Calculations with WC, run in GPAW, provide the density and volume per atom of the 15 elemental crystals listed below.

| crystal | density (g/cm³) | volume per atom (Å³) |
|---|---|---|
| Sn (Ia-3) | 6.315 | 31.21 |
| Sb (bcc) | 7.797 | 25.93 |
| Ag (P6_3/mmc) | 10.690 | 16.76 |
| W (fcc) | 19.006 | 16.06 |
| Ni (fcc) | 9.310 | 10.47 |
| Sn (I4/mmm) | 7.440 | 26.49 |
| Fe (I4/mmm) | 8.951 | 10.36 |
| Sn (diamond) | 5.666 | 34.79 |
| Ag (bcc) | 10.617 | 16.87 |
| Au (bcc) | 18.705 | 17.49 |
| Sb (R-3m) | 6.784 | 29.80 |
| Cu (fcc) | 9.175 | 11.50 |
| Co (fcc) | 9.283 | 10.54 |
| Ca (fcc) | 1.635 | 40.70 |
| Sn (Imma) | 7.353 | 26.81 |

Of all the entries, Ca shows the largest volume per atom (40.70 Å³) and Fe the smallest (10.36 Å³). As a rule, those crystals whose volume per atom is larger have a density that is lower. Not every pair follows the trend. Au, whose volume per atom is larger than that of Fe (17.49 Å³ versus 10.36 Å³), has a density of 18.705 g/cm³, which is higher than the 8.951 g/cm³ found for Fe. Although Au has the larger volume per atom, it is the denser of the two because its atoms are heavier on average, with a mean atomic mass of 196.97 u against 55.84 u for Fe. A mean volume per atom of 29.82 Å³ is found for the 4 entries that contain tin, against 18.77 Å³ for the rest of the table.